Below are defect formation energy and gap between filled and empty levels of 10 point defects in crystals that contain gallium, calculated with r2SCAN using VASP 6.6.1.

```
crystal       crystal structure                                                       defect  defect formation energy (eV)  gap between filled and empty levels (eV)
ScAl2GaN4                    Pm                   Al vacancy (site 2 of 2), cell of 31 atoms                         9.040                                     0.807
GaInCu2O4                  Pmma    O vacancy (next to 1 Cu, 2 Ga and 1 In), cell of 31 atoms                         4.049                                     1.236
AlGaIn4As6                   Cm                   In vacancy (site 2 of 2), cell of 35 atoms                         3.983                                     0.000
Ga2In3As5                  Imm2                   In vacancy (site 1 of 2), cell of 29 atoms                         3.666                                     0.000
Ga4In3Sb6As                  Cm                   In vacancy (site 3 of 3), cell of 27 atoms                         2.428                                     0.000
AlGa2Sb3                   P3m1                   Ga vacancy (site 1 of 2), cell of 23 atoms                         2.364                                     0.000
Ga2In3Sb2As3                R3m  As-on-In antisite (next to 1 As and 3 Sb), cell of 30 atoms                         1.381                                     0.000
AlGa2InO6                    Cm            In-on-Ga antisite (site 2 of 2), cell of 30 atoms                         0.870                                     2.570
Al4GaSb5                   Imm2            Ga-on-Al antisite (site 1 of 2), cell of 30 atoms                         0.063                                     1.276
Al3Ga2In3N8                P3m1            Al-on-Ga antisite (site 2 of 2), cell of 48 atoms                        -1.927                                     0.762
```

Sorting by the defect formation energy does not sort the gap between filled and empty levels in any clear way. Similar defect formation energy does not mean similar gap between filled and empty levels: the O vacancy in GaInCu2O4 and the In vacancy in AlGaIn4As6 have 4.049 eV and 3.983 eV, but 1.236 eV and 0.000 eV.